Calculated effective hole mass and band gap for crystals that contain oxygen

11 crystals that contain oxygen with their effective hole mass and band gap, calculated with revTPSS in VASP. Before these calculations, all structures were relaxed with PBE. Unlike the other columns, mean atomic mass follows directly from the formula.

| crystal | hole mass (mₑ) | mean atomic mass (u) | band gap (eV) |
|---|---|---|---|
| Si3GeO8 (Cmmm) | 1.3 | 23.74 | 3.765 |
| Li2Al2SiGe3O12 (P1) | 2.4 | 25.29 | 3.767 |
| CaMn2O4 (Fddd) | 2.0 | 30.56 | 1.669 |
| LaYAl2O6 (P-3m1) | 1.6 | 37.78 | 3.375 |
| KSn4P3O12 (R3c) | 2.2 | 39.94 | 3.970 |
| LaCrO3 (cubic perovskite) | 1.8 | 47.78 | 0.678 |
| Li2Hf2O5 (P4/mmm) | 1.7 | 50.09 | 1.781 |
| Sr3Zr2HfO9 (P-3m1) | 1.2 | 51.19 | 3.498 |
| Cu7AuO4 (C2/m) | 0.5 | 58.82 | 0.341 |
| PbTiO3 (P4mm) | 0.6 | 60.61 | 1.975 |
| LaLuO3 (cubic perovskite) | 0.7 | 72.38 | 2.384 |

Of all entries, Li2Al2SiGe3O12 has the largest effective hole mass and Cu7AuO4 the smallest effective hole mass, with 2.4 mₑ and 0.5 mₑ. Crystals with a higher mean atomic mass mostly have a smaller effective hole mass. An exception is KSn4P3O12: its mean atomic mass is higher than that of Si3GeO8 (39.94 u against 23.74 u), yet its effective hole mass is larger (2.2 mₑ against 1.3 mₑ).